Calculated values of net spin moment per atom and volume per atom for crystals of space group I4/mcm that contain germanium

For 11 crystals of space group I4/mcm that contain germanium, we calculated the net spin moment per atom and volume per atom with PBE, using VASP 6.6.1. The results are given below. Mean atomic masses are obtained from the formula and are not results of the calculations. Densities calculated with PBE are usually slightly too low, because its volumes are slightly larger than measured. These calculations do not establish that every listed crystal can be made. Some are known only on paper.

| crystal | net moment per atom (μB) | volume per atom (Å³) | mean atomic mass (u) |
|---|---|---|---|
| V4MnGeB2 | 0.000 | 11.2 | 44 |
| ZnCoGe4 | 0.000 | 16.3 | 69 |
| Ni3GeB | 0.000 | 11.2 | 52 |
| Nb4CrGe3 | 0.000 | 16.2 | 80 |
| Cr4MoGe3 | 0.000 | 13.9 | 65 |
| Nb5Cr4Ni4Ge | 0.000 | 14.0 | 70 |
| Nb9Co4Ge | 0.000 | 15.8 | 82 |
| LaCr9Ge4 | 0.000 | 14.4 | 64 |
| Nb9Mn2Ni2Ge | 0.276 | 16.1 | 81 |
| MnNi4GeB2 | 0.345 | 10.2 | 48 |
| BaMn9Ge4 | 0.622 | 14.3 | 66 |

Where the volume per atom is larger, the mean atomic mass is usually higher too. ZnCoGe4 departs from this trend. Its volume per atom is larger than that of Nb9Co4Ge (16.3 Å³ against 15.8 Å³), yet its mean atomic mass is lower (69 u against 82 u). The comparison of LaCr9Ge4 with Nb5Cr4Ni4Ge gives another counterexample. Of the two, LaCr9Ge4 has the larger volume per atom, 14.4 Å³ against 14.0 Å³. Its mean atomic mass, however, is lower than that of Nb5Cr4Ni4Ge, 64 u against 70 u.